For 7 crystals of space group P4/nmm that contain carbon, the mean nearest-neighbour distance, lattice parameter c and formation energy were calculated in SevenNet at the SevenNet-l3i5 level and are listed in the table.

```
crystal,mean nearest-neighbour distance (Å),c (Å),formation energy (eV/atom)
NbCrC,2.0623,7.274,-0.3435
CaGaC,2.1207,7.860,0.2634
ZrVC2,2.1371,8.876,-0.5015
ZrTiC2,2.1965,9.066,-0.8037
ZrTaC2,2.2485,9.190,-0.7628
ZrNbC2,2.2557,9.212,-0.6966
ZrHfC2,2.3354,9.381,-0.9326
```

ZrHfC2 has the largest lattice parameter c, at 9.381 Å. NbCrC has the smallest, at 7.274 Å. Every crystal keeps its rank when the table is sorted by lattice parameter c instead of mean nearest-neighbour distance. The lattice parameter c follows no single direction down the group: ZrVC2 8.876 Å, ZrNbC2 9.212 Å, ZrTaC2 9.190 Å.